This table holds calculated band gap, effective electron mass and electron affinity for 17 single layers. The method was LDA, run in GPAW. Before these calculations, each crystal structure had been relaxed with r2SCAN+D3(BJ).

\begin{tabular}{lrrr}
\hline
crystal & band gap (eV) & electron mass (mₑ) & electron affinity (eV) \\
\hline
YCl3 & 4.7 & 1.695 & 3.7 \\
MgCl2 & 4.4 & 2.333 & 3.4 \\
CdCl2 & 3.9 & 1.401 & 4.3 \\
Cd3Br4Cl2 & 3.4 & 0.704 & 4.1 \\
BiBr3 & 2.9 & 0.548 & 4.2 \\
PbF4 & 2.8 & 1.066 & 8.0 \\
GaS & 2.4 & 0.547 & 3.8 \\
SbI3 & 2.2 & 0.412 & 3.9 \\
ZnPS3 & 2.1 & 0.250 & 4.1 \\
InS & 1.7 & 0.226 & 4.7 \\
PtO2 & 1.6 & 1.397 & 5.8 \\
WMoSe4 & 1.5 & 0.435 & 4.0 \\
AlSe & 1.5 & 0.325 & 3.8 \\
GeAs & 1.4 & 0.153 & 4.0 \\
HfS2 & 1.2 & 0.417 & 5.4 \\
Bi3SbTe3Se3 & 0.8 & 0.099 & 4.7 \\
HfSe2 & 0.5 & 0.313 & 5.2 \\
\hline
\end{tabular}

MgCl2 has the largest effective electron mass in the table, at 2.333 mₑ. Bi3SbTe3Se3 has the smallest effective electron mass, at 0.099 mₑ. Crystals with a larger band gap tend to have a larger effective electron mass as well. The rule is not strict. Compare InS and HfS2. InS has the larger band gap, 1.7 eV against 1.2 eV. But its effective electron mass, 0.226 mₑ, is smaller than the 0.417 mₑ of HfS2. For the 4 crystals that contain chlorine, the effective electron mass averages 1.533 mₑ. For all the others it averages 0.476 mₑ.